A comparison of densities of states near the Fermi level for crystals of space group I4/mmm

The 14 crystals of space group I4/mmm in the table below are compared by their densities of states near the Fermi level, which were computed with SIESTA at the PBEsol level. All calculations were done on structures that had previously been relaxed with PBE. The mean atomic mass in the table is not a result of the calculations, since it follows directly from the chemical formula.

| crystal | DOS within 0.2 eV of the Fermi level (states/eV per atom) | mean atomic mass (u) |
|---|---|---|
| BaMnPb2 | 0.80 | 151.7 |
| SrMnPb2 | 0.76 | 139.2 |
| CaMnPb2 | 0.78 | 127.4 |
| LaPd2Si2 | 0.51 | 81.6 |
| LaCu2Si2 | 0.28 | 64.4 |
| Fe2Co3 | 0.74 | 57.7 |
| Fe4Co3Ni | 1.04 | 57.4 |
| LuNi2B2C | 0.49 | 54.3 |
| HfTi2CN2 | 0.38 | 52.4 |
| BaAl4 | 0.27 | 49.1 |
| TiNb4N5 | 0.45 | 49.0 |
| CoNi2Si6 | 0.17 | 38.3 |
| Ti3NbN4 | 0.44 | 36.6 |
| Ca2CrO4 | 0.34 | 28.0 |

Crystals with a higher density of states near the Fermi level tend to have a higher mean atomic mass as well, although this is a general tendency and not a strict rule. TiNb4N5 does not follow this trend, however: its density of states near the Fermi level is higher than that of LaCu2Si2 (0.45 states/eV per atom against 0.28 states/eV per atom), yet its mean atomic mass, 49.0 u, is lower than the 64.4 u of LaCu2Si2. The two ends of the range of density of states near the Fermi level are Fe4Co3Ni, with the highest density of states near the Fermi level of 1.04 states/eV per atom, and CoNi2Si6, with the lowest density of states near the Fermi level of 0.17 states/eV per atom. The series CaMnPb2 0.78 states/eV per atom, SrMnPb2 0.76 states/eV per atom, BaMnPb2 0.80 states/eV per atom shows no steady trend in density of states near the Fermi level as one element is replaced by the next one down its group.